## Table: Young's modulus, Poisson's ratio and c-axis thermal expansion coefficient at 300 K for crystals of space group I4_1/amd

This table lists the Young's modulus, Poisson's ratio and c-axis thermal expansion coefficient at 300 K of 6 crystals of space group I4_1/amd. All values were calculated with PBEsol in Quantum ESPRESSO.

| crystal | Young's modulus (GPa) | Poisson's ratio | c-axis thermal expansion coefficient at 300 K (×10⁻⁶/K) |
|---|---|---|---|
| CaCrO4 | 79 | 0.33 | 15 |
| ZrCO4 | 286 | 0.28 | 2 |
| ScPO4 | 216 | 0.28 | 5 |
| Si | 134 | 0.31 | 28 |
| YPO4 | 166 | 0.31 | 5 |
| SrSi2 | 101 | 0.22 | 12 |

For Si the c-axis thermal expansion coefficient at 300 K is 28 ×10⁻⁶/K. No crystal in the table goes above that. For ZrCO4 it is 2 ×10⁻⁶/K, and none goes below. Now compare Young's modulus and c-axis thermal expansion coefficient at 300 K. Crystals with a higher Young's modulus mostly have a smaller c-axis thermal expansion coefficient at 300 K. This is a tendency, not a strict rule. Here is a case that breaks the rule. Si has a Young's modulus of 134 GPa, CaCrO4 one of 79 GPa. So the Young's modulus is higher for Si. Its c-axis thermal expansion coefficient at 300 K is 28 ×10⁻⁶/K, though, and that is larger than 15 ×10⁻⁶/K for CaCrO4.